The table below lists the density of states near the Fermi level and mean nearest-neighbour distance of 11 crystals of space group P6/mmm. I calculated all values with PBE in VASP 6.6.1.

| crystal | DOS within 0.2 eV of the Fermi level (states/eV per atom) | mean nearest-neighbour distance (Å) |
|---|---|---|
| MgFeB4 | 0.43 | 1.953 |
| MgB2 | 0.23 | 2.017 |
| InH2Cl | 0.15 | 2.262 |
| LuOs3B2 | 0.53 | 2.337 |
| CuGe | 0.41 | 2.582 |
| YZn5 | 0.34 | 2.682 |
| BaRu2 | 0.98 | 2.776 |
| NdPt5 | 1.73 | 2.779 |
| LaRu3Sn2 | 1.12 | 2.792 |
| KAu5 | 0.23 | 2.910 |
| BaAu2 | 0.30 | 3.049 |

If I sort the crystals by mean nearest-neighbour distance, the densities of states near the Fermi level show no clear pattern along the list. The largest mean nearest-neighbour distance in the table belongs to BaAu2, at 3.049 Å, and the smallest to MgFeB4, at 1.953 Å.